Band gaps of crystals that contain chlorine

For 10 crystals that contain chlorine, the band gaps given here were calculated with vdW-DF-C09, using SIESTA 5.4.2. Before these calculations, the structures were relaxed with PBE. The mean atomic mass follows from the formula, so it is not a calculated result.

| crystal | structure | mean atomic mass (u) | band gap (eV) |
|---|---|---|---|
| YCl3 | P6_3/m | 48.8 | 3.776 |
| LaY3Cl12 | P-6 | 51.9 | 3.782 |
| LaYCl6 | P-3 | 55.1 | 3.736 |
| Cs2ZrCl2F4 | P4/mmm | 56.0 | 0.000 |
| La3YCl12 | P-6 | 58.2 | 3.762 |
| LaCl3 | P6_3/m | 61.3 | 3.781 |
| La3LuCl4O4 | I4mm | 66.5 | 4.195 |
| Ni3Sn2PCl | R3m | 68.6 | 0.000 |
| La3BiCl4O4 | I4mm | 69.3 | 3.836 |
| Ti2Pb2P3Cl3 | P-6m2 | 70.9 | 0.000 |

YCl3 and LaCl3 have nearly the same band gap, 3.776 eV and 3.781 eV, but clearly different mean atomic masses, 48.8 u and 61.3 u. For the crystals listed, the band gap and the mean atomic mass appear to be unrelated in any clear way. Averaged over the 6 crystals that contain lanthanum, the band gap is 3.849 eV, compared with 0.944 eV for the rest.